### Calculated density of states near the Fermi level, mean nearest-neighbour distance and formation energy of crystals of four elements

For 12 crystals of four elements, the density of states near the Fermi level, mean nearest-neighbour distance and formation energy were calculated with PBE+D3(BJ) using GPAW, and the results are given below.

| crystal | structure | DOS within 0.2 eV of the Fermi level (states/eV per atom) | mean nearest-neighbour distance (Å) | formation energy (eV/atom) |
|---|---|---|---|---|
| ScTaTe2Se2 | P-6m2 | 0.89 | 2.73 | -0.717 |
| ZrTaTeS3 | P3m1 | 0.80 | 2.57 | -1.119 |
| TaReTe2S2 | P-6m2 | 0.60 | 2.59 | -0.546 |
| TaSn2Te3Se3 | P3m1 | 0.56 | 2.77 | -0.282 |
| BiSbAs2Cl2 | P-6m2 | 0.52 | 2.96 | 0.038 |
| VTlP2Br2 | P-6m2 | 0.50 | 2.67 | -0.358 |
| ZrTiAs2Br2 | P2/m | 0.41 | 2.59 | -0.848 |
| Nb2AsPS6 | Cm | 0.40 | 2.22 | -0.594 |
| Pt2TeSeS2 | P3m1 | 0.26 | 2.50 | -0.362 |
| AlAuPCl | R3m | 0.25 | 2.51 | -0.288 |
| GaCuCl2F2 | P4mm | 0.22 | 2.18 | -1.242 |
| GaIn2As2N | P3m1 | 0.17 | 2.37 | 0.160 |

Crystals with a higher density of states near the Fermi level mostly have a larger mean nearest-neighbour distance as well. ZrTaTeS3 departs from this pattern relative to BiSbAs2Cl2. Its density of states near the Fermi level is higher, 0.80 states/eV per atom against 0.52 states/eV per atom, while its mean nearest-neighbour distance is smaller, 2.57 Å against 2.96 Å.